For 9 point defects in crystals that contain selenium, the substitution energy and density of states near the Fermi level given here were computed with r2SCAN, using VASP.

| crystal | crystal structure | defect | substitution energy (eV) | DOS within 0.4 eV of the Fermi level (states/eV per atom) |
|---|---|---|---|---|
| Ti5Se4 | I4/m | Cl-doped, cell of 27 atoms | 0.79 | 0.7 |
| Cd3SeS2 | P-3m1 | N-doped, cell of 24 atoms | 4.02 | 0.4 |
| La2SeS | P4/mmm | Te-doped, cell of 32 atoms | 1.31 | 0.6 |
| Rh3Pb2Se2 | R-3m | As-doped, cell of 28 atoms | 0.81 | 0.5 |
| Cu3SbSe4 | I-42m | Sn-doped, cell of 32 atoms | -0.96 | 0.3 |
| CuPSe | Pnma | Zn-doped, cell of 24 atoms | -0.38 | 0.2 |
| Nb3Se4 | P6_3/m | Te-doped, cell of 42 atoms | 1.28 | 0.4 |
| GaIn2Te2Se | P3m1 | Si-doped, cell of 24 atoms | 1.09 | 0.4 |
| Cu2GeSe3 | Imm2 | Sb-doped, cell of 30 atoms | 1.37 | 0.2 |

The 3 crystals that contain copper have a mean density of states near the Fermi level of 0.2 states/eV per atom, while the remaining ones average 0.5 states/eV per atom. Across these crystals, knowing the substitution energy says little about the density of states near the Fermi level. The defects are neutral, and their energies refer to atoms exchanged with the pure elements.